The table lists ionisation energy, band gap and electron affinity for 19 films that contain yttrium, calculated with HSE06@PBE in GPAW 26.7.0. Geometries come from an earlier relaxation with PBE.

| crystal | crystal structure | film | ionisation energy (eV) | band gap (eV) | electron affinity (eV) |
|---|---|---|---|---|---|
| Y2Te2O(11-20) | P-6m2 | 6.0 Å | 4.7 | 1.646 | 3.09 |
| YZnAsO(100) | P4/nmm | 4.0 Å | 4.7 | 1.732 | 2.98 |
| Y2Se2S(11-20) | P-6m2 | 6.6 Å | 4.2 | 1.364 | 2.85 |
| Ba2YTaO6(110) | Fm-3m | 6.0 Å | 6.1 | 3.581 | 2.55 |
| Y2Si3N4O3(100) | P-42_1m | 11.5 Å | 5.4 | 2.871 | 2.49 |
| YN(001) | rock salt | 7.4 Å | 3.9 | 1.475 | 2.43 |
| YTaO4(100) | I-4m2 | 8.0 Å | 7.8 | 5.406 | 2.38 |
| YAl3N4(100) | C2/m | 9.9 Å | 4.6 | 2.321 | 2.32 |
| Y2Si2SeO6(110) | – | 11 Å, Se at the surface | 7.2 | 5.030 | 2.18 |
| Y2Si2O7(110) | C2/m | 5.4 Å | 7.4 | 5.359 | 2.07 |
| YAlO3(11-20) | R-3c | 5.3 Å | 7.5 | 5.529 | 1.99 |
| Y2SO2(11-20) | P-3m1 | 7.6 Å | 5.3 | 3.725 | 1.61 |
| LiYNCl(11-20) | R3m | 3.5 Å | 4.4 | 2.807 | 1.56 |
| LaLu2YO6(11-20) | – | 8 Å, Y at the surface | 5.7 | 4.178 | 1.54 |
| LuYO3(11-20) | P3m1 | 7.2 Å | 5.8 | 4.309 | 1.51 |
| LaYO3(11-20) | P3m1 | 3.8 Å | 5.6 | 4.326 | 1.28 |
| KYF4(11-20) | – | 8 Å, K at the surface | 9.4 | 8.447 | 0.98 |
| Y2O3(0001) | R-3c | 15.2 Å | 4.7 | 3.739 | 0.97 |
| RbKY2F8(11-20) | – | 8 Å, Rb at the surface | 9.3 | 8.413 | 0.91 |

Of all entries, KYF4(11-20) reaches the largest band gap, 8.447 eV, while Y2Se2S(11-20) has the smallest band gap, 1.364 eV. Sorting by band gap roughly sorts by ionisation energy as well, with higher ionisation energies mostly among crystals of larger band gap. An exception: LiYNCl(11-20) has a larger band gap than Y2Te2O(11-20) (2.807 eV against 1.646 eV), yet its ionisation energy is lower (4.4 eV against 4.7 eV). LaYO3(11-20) is another exception: its band gap is larger than that of Ba2YTaO6(110) (4.326 eV against 3.581 eV), yet its ionisation energy, 5.6 eV, is lower than the 6.1 eV of Ba2YTaO6(110). Mean band gap: 2.369 eV for the 4 crystals that contain nitrogen, 4.452 eV for the remaining ones.